Listed are 15 crystals that contain oxygen with their elastic constant C13, elastic constant C11 and Young's modulus, all computed at the MACE-MPA-0 level in MACE 0.3.16.

| crystal | structure | C13 (GPa) | C11 (GPa) | Young's modulus (GPa) |
|---|---|---|---|---|
| NiPO4 | P3_121 | 15.5 | 48.52 | 42.49 |
| AlGaAg2O4 | R-3m | 66.6 | 240.71 | 161.59 |
| Sr2HfMnO6 | P4/mmm | 70.8 | 306.38 | 236.00 |
| LaCeO3 | P3m1 | 71.5 | 163.83 | 75.61 |
| TiAl2BiO6 | R3 | 73.5 | 289.61 | 173.92 |
| Zn2CdO3 | P6_3mc | 85.6 | 148.72 | 81.64 |
| HfNbO4 | I-4m2 | 94.8 | 250.08 | 112.56 |
| CoNi2TeO6 | R3 | 104.7 | 281.50 | 180.24 |
| SrEuTi2O6 | P4/mmm | 105.9 | 318.55 | 262.84 |
| TiZn2SiO6 | R3 | 113.7 | 393.01 | 267.93 |
| Lu2GaInO6 | P-6m2 | 118.3 | 242.89 | 176.03 |
| SiSn3O8 | R-3 | 119.1 | 417.94 | 293.12 |
| AgBO2 | I-42d | 135.3 | 298.21 | 198.19 |
| Zr2GeO6 | P-3m1 | 185.9 | 313.81 | 200.63 |
| NbRu3O8 | R-3 | 238.3 | 391.93 | 225.29 |

Of these crystals, SiSn3O8 has the highest elastic constant C11, at 417.94 GPa, and NiPO4 the lowest elastic constant C11, at 48.52 GPa. Where the elastic constant C11 is higher, the Young's modulus is mostly higher as well. LaCeO3 is an exception: its elastic constant C11 is higher than that of Zn2CdO3 (163.83 GPa against 148.72 GPa), yet its Young's modulus is lower (75.61 GPa against 81.64 GPa).